Below are bulk modulus, mean nearest-neighbour distance, Young's modulus and Poisson's ratio for 12 crystals of two elements. All numbers come from our own MEAM calculations in LAMMPS.

| crystal | structure | bulk modulus (GPa) | mean nearest-neighbour distance (Å) | Young's modulus (GPa) | Poisson's ratio |
|---|---|---|---|---|---|
| ZrAg | CsCl type | 107.7 | 2.9700 | 83.39 | 0.3709 |
| Li5Mg3 | Cmmm | 17.1 | 2.9325 | 27.44 | 0.2327 |
| Pd4Mo | I4/m | 214.5 | 2.7487 | 162.76 | 0.3735 |
| Al6Co | Immm | 98.7 | 2.6538 | 105.30 | 0.3223 |
| Ni2Pd | Immm | 187.7 | 2.5694 | 186.17 | 0.3347 |
| Ni3Pd2 | C2/m | 186.9 | 2.5665 | 173.65 | 0.3451 |
| CoCu | Imma | 180.2 | 2.5351 | 187.74 | 0.3263 |
| Co2Ni | I4/mmm | 200.1 | 2.4944 | 230.07 | 0.3084 |
| Co2Ni5 | Immm | 196.6 | 2.4861 | 233.99 | 0.3016 |
| Fe3Ni | Fm-3m | 172.9 | 2.4743 | 176.01 | 0.3304 |
| MnCo | CsCl type | 176.8 | 2.4546 | 91.78 | 0.4135 |
| AlN | NiAs type | 240.3 | 2.0782 | 363.92 | 0.2476 |

For the mean nearest-neighbour distance, ZrAg leads the table with 2.9700 Å, and AlN comes last with 2.0782 Å. We see a general tendency for a larger mean nearest-neighbour distance to go with a lower Young's modulus. Compare Ni2Pd with MnCo: the mean nearest-neighbour distance of Ni2Pd is larger (2.5694 Å against 2.4546 Å), and still its Young's modulus is higher, at 186.17 GPa against 91.78 GPa. A close match in mean nearest-neighbour distance (2.4861 Å for Co2Ni5, 2.4546 Å for MnCo) goes with a clear difference in Young's modulus (233.99 GPa against 91.78 GPa).